Using SIESTA and the vdW-DF2 method, we computed the effective hole mass and minimum direct gap for 7 crystals that contain oxygen, and the table gathers them in one place. Before these calculations, each structure was relaxed with another method, PBEsol. A calculation of this sort does not reveal whether all of these crystals can be synthesised. Several may exist only on paper.

\begin{tabular}{lrrr}
\hline
crystal & structure & hole mass (mₑ) & minimum direct gap (eV) \\
\hline
SrZr2PbO6 & I-42m & 1.9 & 3.542 \\
PbTiO3 & P4mm & 0.5 & 2.441 \\
LuScO3 & R-3c & 0.8 & 3.141 \\
LuYO3 & R-3c & 0.8 & 3.320 \\
HfTiSnPbO6 & F-43m & 0.4 & 2.345 \\
LaLuO3 & R-3c & 0.9 & 4.044 \\
MgZn4CdO6 & Cm & 0.6 & 1.096 \\
\hline
\end{tabular}

The largest minimum direct gap belongs to LaLuO3 (4.044 eV), while MgZn4CdO6 has the smallest (1.096 eV). The effective hole mass and the minimum direct gap are broadly linked, in that crystals with a larger effective hole mass mostly show a larger minimum direct gap. One exception is SrZr2PbO6. Its effective hole mass of 1.9 mₑ is larger than the 0.9 mₑ of LaLuO3, but its minimum direct gap, at 3.542 eV, is smaller than that of LaLuO3, at 4.044 eV. On average, the minimum direct gap is 3.502 eV for the 3 crystals that contain lutetium and 2.356 eV for the remaining ones.